Below you'll find mean nearest-neighbour distance and maximum zone-centre phonon frequency without LO shift for 14 crystals of space group Pmm2. These are calculated values. I used the unnamed code with PBEsol.

| crystal | mean nearest-neighbour distance (Å) | max. phonon at Γ, no LO shift (cm⁻¹) |
|---|---|---|
| HfTi2Pb3O9 | 2.02 | 721.71 |
| HfTiPb2O6 | 2.04 | 720.77 |
| VW2MoC4 | 2.16 | 758.58 |
| TiTa2NbN4 | 2.19 | 637.33 |
| Al2GaInP4 | 2.38 | 431.35 |
| TaGaCd2P4 | 2.39 | 397.01 |
| Al3InAsP3 | 2.41 | 438.38 |
| Ga4SbAs2P | 2.43 | 348.64 |
| RbYSeO | 2.46 | 414.13 |
| AlCuRu2 | 2.59 | 353.68 |
| Ti2NbWSi4 | 2.61 | 427.15 |
| NbGe2Sn | 2.62 | 282.87 |
| Al5GaSb6 | 2.66 | 331.19 |
| GaAg6Sb | 2.86 | 164.19 |

Maximum zone-centre phonon frequency without LO shift and mean nearest-neighbour distance tend to go opposite ways. Where the maximum zone-centre phonon frequency without LO shift is higher, the mean nearest-neighbour distance is usually smaller. Ti2NbWSi4 and Ga4SbAs2P go against this. Ti2NbWSi4 has the higher maximum zone-centre phonon frequency without LO shift of the two (427.15 cm⁻¹ against 348.64 cm⁻¹), but its mean nearest-neighbour distance is larger: 2.61 Å against 2.43 Å. The largest mean nearest-neighbour distance in the table belongs to GaAg6Sb (2.86 Å). The smallest belongs to HfTi2Pb3O9 (2.02 Å).